Table of band gaps, crystals of two elements

The table gives band gaps of 9 crystals of two elements. These are calculated values, obtained with RPBE+D4 in VASP 6.6.1. Unlike the other columns, mean atomic mass is not a calculated value. It is set by the formula.

| crystal | structure | mean atomic mass (u) | band gap (eV) |
|---|---|---|---|
| GaN | wurtzite | 42 | 2.1 |
| BeTe | zinc blende | 68 | 2.0 |
| SnSe | rock salt | 99 | 0.7 |
| PbS | rock salt | 120 | 0.5 |
| SnSe2 | CdI2 type | 92 | 0.4 |
| GaSb | zinc blende | 96 | 0.3 |
| ScAl3 | Cu3Au type | 31 | 0.0 |
| TiB2 | P6/mmm | 23 | 0.0 |
| MoTe2 | P2_1/m | 117 | 0.0 |

No clear link between the band gap and the mean atomic mass appears in these results.